Point defects in crystals that contain niobium: maximum shift of a host atom and outward shift of the neighbours

The table lists the maximum shift of a host atom and outward shift of the neighbours of 12 point defects in crystals that contain niobium, calculated with PBEsol in the unnamed plane-wave code.

```
crystal     crystal structure                                                    defect  max. shift of a host atom (Å)  mean outward shift of neighbours (Å)
Ba2LaNbO6                C2/m                       Nb-on-La antisite, cell of 40 atoms                          0.474                                 −0.28
NaLiTaNbO6                 R3                       Nb-on-Na antisite, cell of 40 atoms                          0.292                                 −0.21
HfTaNbC3                 I4mm                       Ta-on-Hf antisite, cell of 30 atoms                          0.032                                 −0.03
Nb6BC3                   Amm2  B-on-C antisite (next to 1 C and 8 Nb), cell of 30 atoms                          0.307                                 −0.01
NbW2Si6                  C222                        Si-on-W antisite, cell of 36 atoms                          0.213                                  0.01
Ta4NbN5                 P-6m2                 N vacancy (site 3 of 3), cell of 39 atoms                          0.020                                  0.01
ZrHf3Nb4N8              P-6m2         Hf-on-Nb antisite (site 2 of 2), cell of 32 atoms                          0.025                                  0.03
TiNbC                    P3m1                              Nb vacancy, cell of 26 atoms                          0.091                                  0.05
Nb3Sn                   Pm-3n                       Sn-on-Nb antisite, cell of 32 atoms                          0.106                                  0.05
TiTa2Nb2N5             I4/mmm       N vacancy (next to 2 Ta and 4 Ti), cell of 49 atoms                          0.088                                  0.06
NbAlCo2               Heusler                       Nb-on-Co antisite, cell of 32 atoms                          0.070                                  0.06
YNbGe2O8                  I-4                Ge vacancy (site 2 of 2), cell of 23 atoms                          0.312                                  0.25
```

Across this table, the maximum shift of a host atom gives no clear guide to the outward shift of the neighbours. The 3 crystals that contain oxygen have a mean maximum shift of a host atom of 0.359 Å. The others average 0.106 Å. The maximum shift of a host atom ranges from 0.020 Å for the N vacancy in Ta4NbN5 to 0.474 Å for the Nb-on-La antisite in Ba2LaNbO6. A similar maximum shift of a host atom need not mean a similar outward shift of the neighbours: the B-on-C antisite in Nb6BC3 and the Ge vacancy in YNbGe2O8 have maximum shifts of a host atom of 0.307 Å and 0.312 Å but outward shifts of the neighbours of −0.01 Å and 0.25 Å.